Elastic constant C44, basal-plane Drude plasma energy and product of resistivity and mean free path of crystals of four elements

Calculations with r2SCAN in the unnamed plane-wave code gave the elastic constant C44, basal-plane Drude plasma energy and product of resistivity and mean free path of 10 crystals of four elements, which are listed in the table. No calculation was needed for the mean atomic mass, which followed from the formula.

| crystal | mean atomic mass (u) | C44 (GPa) | basal-plane Drude plasma energy (eV) | resistivity × mean free path (×10⁻¹⁶ Ω m²) |
|---|---|---|---|---|
| CuAgRhIr (P3m1) | 116.64 | 45.7 | 6.105 | 7.8 |
| CuAgIrRu (P4mm) | 116.18 | 102.0 | 5.442 | 10.3 |
| Ta2Mo2CN (I-4m2) | 96.64 | 135.0 | 4.391 | 12.0 |
| TaVMoC2 (R3m) | 70.37 | 140.7 | 5.324 | 7.9 |
| Zr2HfCN2 (I4/mmm) | 66.83 | 164.2 | 7.274 | 10.2 |
| AlCuIrRu (P4mm) | 95.95 | 184.0 | 4.802 | 10.0 |
| Zr2HfCN2 (P-3m1) | 66.83 | 185.4 | 6.786 | 10.2 |
| ZrHf2CN2 (P3m1) | 81.37 | 193.0 | 6.898 | 10.1 |
| TaWSi2Ge2 (P4mm) | 94.37 | 193.6 | 4.516 | 22.4 |
| HfTi2C2N (I4mm) | 52.04 | 201.3 | 4.934 | 12.9 |

In most pairs of crystals, the one with the higher mean atomic mass had the lower elastic constant C44. TaWSi2Ge2 and Zr2HfCN2 (I4/mmm) did not fit this. The mean atomic mass of TaWSi2Ge2 was higher (94.37 u against 66.83 u), but its elastic constant C44, 193.6 GPa, was higher than the 164.2 GPa of Zr2HfCN2 (I4/mmm).